**Computed mean nearest-neighbour distance and density, crystals of four elements**

The table lists the mean nearest-neighbour distance and density of 6 crystals of four elements, calculated with PET-MAD-S 1.6 in UPET 0.3.1. Mean atomic mass is derived from the formula, not from the calculations.

```
crystal     structure  mean nearest-neighbour distance (Å)  density (g/cm³)  mean atomic mass (u)
ScAl2InO6       P-3m1                                 1.92            4.847                  31.0
AlInBN3          P3m1                                 1.76            5.093                  32.4
Al3Ga2InN6       P31m                                 1.92            5.040                  34.9
KMg2AsS         I-4m2                                 2.57            2.211                  38.9
MgCdPF          P-6m2                                 2.39            3.775                  46.7
TiInAgPd        F-43m                                 2.81            9.164                  94.2
```

TiInAgPd has the largest mean nearest-neighbour distance in the table, 2.81 Å, and AlInBN3 the smallest, 1.76 Å. Crystals with a larger mean nearest-neighbour distance mostly have a higher mean atomic mass as well. The tendency does not hold for ScAl2InO6 and AlInBN3. Although ScAl2InO6 has the larger mean nearest-neighbour distance, 1.92 Å against 1.76 Å, its mean atomic mass of 31.0 u is lower than the 32.4 u of AlInBN3.